## Computed values for crystals that contain indium: volume per atom, minimum optical phonon frequency, density and maximum zone-centre phonon frequency without LO shift

Calculated with SevenNet-0 in SevenNet, the volume per atom, minimum optical phonon frequency, density and maximum zone-centre phonon frequency without LO shift of 8 crystals that contain indium are set out below.

\begin{tabular}{lrrrrr}
\hline
crystal & structure & volume per atom (Å³) & min. optical phonon at Γ (cm⁻¹) & density (g/cm³) & max. phonon at Γ, no LO shift (cm⁻¹) \\
\hline
Ga2In2SiO8 & C2/m & 12.50 & -119.9 & 5.4 & 837.95 \\
Sr2InAgO4 & P4/mmm & 18.38 & -73.2 & 5.2 & 709.08 \\
In2CdSnO6 & P-6m2 & 14.24 & -114.7 & 6.5 & 656.90 \\
Zn4AlInO7 & P6\_3/mmc & 12.03 & 25.7 & 5.5 & 647.41 \\
AlInO3 & R32 & 10.91 & 140.2 & 5.8 & 639.18 \\
Ga4InSb2P3 & Cm & 25.01 & 46.3 & 4.8 & 331.47 \\
GaInSe2 & I222 & 26.92 & -59.0 & 5.3 & 236.61 \\
InHg & R-3m & 27.38 & 32.3 & 9.6 & 67.56 \\
\hline
\end{tabular}

The highest density in the table belongs to InHg, at 9.6 g/cm³, and the lowest to Ga4InSb2P3, at 4.8 g/cm³. Judged from this table, maximum zone-centre phonon frequency without LO shift and density are not related in any obvious manner. Averaged over the 3 crystals that contain gallium, the density is 5.2 g/cm³. For the others the mean is 6.5 g/cm³. Frequencies listed as negative in the table are imaginary. Where they occur, the structure is not stable in the form given.